This table brings together 11 crystals that contain cadmium and reports their density, formation energy, elastic constant C12 and effective electron mass, which we compute with PBE in SIESTA.

```
crystal      structure  density (g/cm³)  formation energy (eV/atom)  C12 (GPa)  electron mass (mₑ)
ZrCdO3             R32             6.08                       -2.48      136.2                 0.4
TaCd2BiO6          R-3             8.32                       -1.84      130.6                 0.4
Sc2CdO4         spinel             4.71                       -2.93      115.0                 0.3
MgZn2CdO4         P3m1             5.11                       -1.66      102.6                 0.2
SrCdF4            R-3m             4.97                       -3.17       63.5                 0.5
Cd6SeS5           P3m1             4.71                       -0.67       46.0                 0.1
Zn4CdSe4S          R3m             5.02                       -0.67       41.1                 0.1
Zn4CdS5          I-4m2             4.22                       -0.87       41.0                 0.2
Mg3Zn2CdSe6       P3m1             4.08                       -0.95       36.6                 0.1
GaInCdSe4          I-4             5.10                       -0.63       26.7                 0.1
CdPtCl6            R-3             4.68                       -0.84       22.2                 1.2
```

Crystals with a higher elastic constant C12 tend to have a lower formation energy. One exception involves TaCd2BiO6 and SrCdF4. Although TaCd2BiO6 has the higher elastic constant C12, with 130.6 GPa against 63.5 GPa, its formation energy of -1.84 eV/atom is higher than that of SrCdF4, -3.17 eV/atom. We also find the reverse behaviour for Cd6SeS5 and Mg3Zn2CdSe6: the elastic constant C12 of Cd6SeS5 (46.0 GPa) is higher than that of Mg3Zn2CdSe6 (36.6 GPa), but the formation energy of Cd6SeS5 (-0.67 eV/atom) is higher than that of Mg3Zn2CdSe6 (-0.95 eV/atom). CdPtCl6 has the lowest elastic constant C12 of the set and ZrCdO3 the highest, with 22.2 GPa and 136.2 GPa. Of the crystals in the table, 4 contain oxygen. Their mean elastic constant C12 is 121.1 GPa, against 39.6 GPa for the remainder.